**Crystals that contain gallium: densities of states near the Fermi level**

The densities of states near the Fermi level given here for 11 crystals that contain gallium are results of LDA (VWN) calculations carried out with FLEUR. Relaxation of the crystal structures had been carried out with PBEsol in advance. The mean atomic mass column follows directly from the formula, not from the calculations.

| crystal | structure | DOS within 0.2 eV of the Fermi level (states/eV per atom) | mean atomic mass (u) |
|---|---|---|---|
| Y4GaSb | R-3m | 0.981 | 91 |
| Zn2GaInNi4 | Pmmm | 0.541 | 69 |
| GaW3N | Pm-3m | 0.486 | 127 |
| GaIr3Ge2 | P6/mmm | 0.464 | 132 |
| Ga2Pt | antifluorite | 0.405 | 112 |
| Ga4W | Immm | 0.332 | 93 |
| Ga2Cu3Ag3 | P-6m2 | 0.304 | 82 |
| AlGaAu | half-Heusler | 0.295 | 98 |
| MnGaSe2Br | P2/m | 0.282 | 73 |
| AlGa3As2N2 | P3m1 | 0.128 | 52 |
| GaBi | zinc blende | 0.117 | 139 |

The density of states near the Fermi level ranges from 0.117 states/eV per atom for GaBi to 0.981 states/eV per atom for Y4GaSb. For these crystals, the mean atomic mass shows no clear dependence on the density of states near the Fermi level.